The table summarizes the density and mean nearest-neighbour distance computed for 16 crystals of space group P3m1, using the SevenNet-0 method as implemented in SevenNet.

\begin{tabular}{lrr}
\hline
crystal & density (g/cm³) & mean nearest-neighbour distance (Å) \\
\hline
Al2GaN3 & 4.17 & 1.9145 \\
TaSi2C3 & 6.48 & 1.9315 \\
Mg3MnZn2O6 & 3.89 & 2.0097 \\
MgZn5Cd2O8 & 5.43 & 2.0333 \\
ZnSnO2 & 5.55 & 2.0781 \\
CdGeAsN & 5.76 & 2.0939 \\
ZrHfTaN3 & 11.78 & 2.2370 \\
La2LuY3O9 & 6.56 & 2.3211 \\
SiGeSn2 & 4.88 & 2.5443 \\
Cd2AsCl & 4.46 & 2.6453 \\
AlGa3Sb4 & 4.98 & 2.6920 \\
Cd4TeSe3 & 5.37 & 2.7096 \\
In3Sb2As & 5.37 & 2.7712 \\
MnCdTe2 & 5.12 & 2.7736 \\
AlIn2Sb3 & 5.02 & 2.7835 \\
Na3Li3Bi2 & 4.03 & 2.9950 \\
\hline
\end{tabular}

The mean nearest-neighbour distance and the density of the listed crystals do not appear to be correlated in any clear way. The upper end of the density range is occupied by ZrHfTaN3 (11.78 g/cm³) and the lower end by Mg3MnZn2O6 (3.89 g/cm³). For the 3 crystals that contain nitrogen, the density averages 7.24 g/cm³, against 5.16 g/cm³ for all other entries.

No conclusion on whether each of these crystals can be made is drawn from these calculations. Some of them exist only as models.